### Poisson's ratio, Young's modulus and mean nearest-neighbour distance for crystals that contain sulfur

For 12 crystals that contain sulfur we ran PET-MAD-S 1.6+D3(BJ) calculations in UPET. The table shows the resulting Poisson's ratio, Young's modulus and mean nearest-neighbour distance. The mean atomic mass in the table is not a calculated result. It follows directly from the formula.

```
crystal     structure  Poisson's ratio  Young's modulus (GPa)  mean nearest-neighbour distance (Å)  mean atomic mass (u)
TiSnS4           P3m1           0.2579                   59.2                                 2.50                  49.1
Sb4SeS3I4          Pm           0.2728                   28.7                                 2.72                  97.5
W3MoS2O6           Cm           0.2982                  137.6                                 2.09                  67.3
SbAsSeSI2        P2_1           0.2598                   23.1                                 2.59                  93.6
Sb8Se5S7           Pm           0.2516                   34.4                                 2.55                  79.7
AlInS3            R32           0.3130                  106.9                                 2.45                  47.6
Sn2Se3S          C2/m           0.2696                   50.1                                 2.64                  84.4
Bi2Sb2Se5S       C2/m           0.2610                   54.0                                 2.82                 108.8
Cd3HgSe2S2       Pmm2           0.3863                   37.9                                 2.57                  95.0
NbIrS          Pmn2_1           0.3217                  168.1                                 2.43                 105.7
Hf4SeS7          P3m1           0.2315                   57.2                                 2.55                  84.8
W3MoS6O2           Cm           0.2336                   92.7                                 2.23                  72.7
```

NbIrS comes out on top in Young's modulus, at 168.1 GPa, while SbAsSeSI2 sits at the bottom with 23.1 GPa. Crystals with a higher Young's modulus tend to have a smaller mean nearest-neighbour distance, though not in every case. Not every pair follows this. For Bi2Sb2Se5S the Young's modulus is 54.0 GPa and the mean nearest-neighbour distance is 2.82 Å. For SbAsSeSI2 they are 23.1 GPa and 2.59 Å. So the higher Young's modulus here comes with the larger mean nearest-neighbour distance. Another exception is Sn2Se3S: it has a higher Young's modulus than Sb8Se5S7 (50.1 GPa versus 34.4 GPa), but its mean nearest-neighbour distance is larger (2.64 Å versus 2.55 Å). Averaged over the 7 crystals that contain selenium, the Young's modulus is 40.8 GPa, compared with 112.9 GPa for the rest.